Below are defect formation energy and outward shift of the neighbours for 7 point defects in crystals that contain arsenic. Every value comes from SevenNet-0 calculations done in SevenNet 0.13.0.

\begin{tabular}{lrrrr}
\hline
crystal & crystal structure & defect & defect formation energy (eV) & mean outward shift of neighbours (Å) \\
\hline
In4As3P & P-43m & As-on-In antisite, cell of 32 atoms & 1.00 & -0.11 \\
Ga4As3P & P-43m & As vacancy, cell of 31 atoms & 2.53 & -0.38 \\
Ga2In3As5 & R3m & In-on-As antisite (site 5 of 5), cell of 30 atoms & 1.16 & 0.11 \\
Ga3BAs4 & P-43m & As-on-B antisite, cell of 32 atoms & 0.32 & 0.39 \\
In4SbAs2P & Pmm2 & Sb-on-P antisite, cell of 32 atoms & 0.28 & 0.21 \\
Al3In2As5 & R3m & As-on-Al antisite (site 3 of 3), cell of 30 atoms & 1.56 & 0.08 \\
AlIn2As3 & I-4m2 & In vacancy, cell of 29 atoms & 1.81 & -0.34 \\
\hline
\end{tabular}

Sorting by defect formation energy roughly reverses the order by outward shift of the neighbours, with a higher defect formation energy usually meaning a smaller outward shift of the neighbours. An exception is the In-on-As antisite in Ga2In3As5 against the As-on-In antisite in In4As3P. Its defect formation energy is higher (1.16 eV against 1.00 eV), yet its outward shift of the neighbours is larger (0.11 Å against −0.11 Å). For the defect energies, atoms are exchanged with the pure elements and the defects are neutral.